**Point defects in crystals that contain tantalum: calculated substitution energy and density of states near the Fermi level**

The table below lists the calculated substitution energy and density of states near the Fermi level of 6 point defects in crystals that contain tantalum. All values were obtained with LDA in the unnamed code.

| crystal | crystal structure | defect | substitution energy (eV) | DOS within 0.4 eV of the Fermi level (states/eV per atom) |
|---|---|---|---|---|
| TaC | rock salt | Sc-doped, cell of 54 atoms | -1.04 | 0.30 |
| Mg2TaPt3 | P4/mmm | Cd-doped, cell of 24 atoms | 0.86 | 0.41 |
| TaRe | Cmmm | Sc-doped, cell of 32 atoms | 0.21 | 0.52 |
| TaNbC2 | P-6m2 | Sb-doped, cell of 36 atoms | 3.57 | 0.57 |
| TiTaAl2 | C2/m | Pb-doped, cell of 36 atoms | 1.63 | 0.59 |
| Ta2Si | Ibam | As-doped, −1% biaxial strain in the (100) plane, cell of 24 atoms | 0.87 | 0.60 |

In general, the substitution energy is higher where the density of states near the Fermi level is higher, although the trend is not strict. An exception is As-doped Ta2Si: its density of states near the Fermi level is higher than that of Sb-doped TaNbC2 (0.60 states/eV per atom against 0.57 states/eV per atom), yet its substitution energy is lower (0.87 eV against 3.57 eV).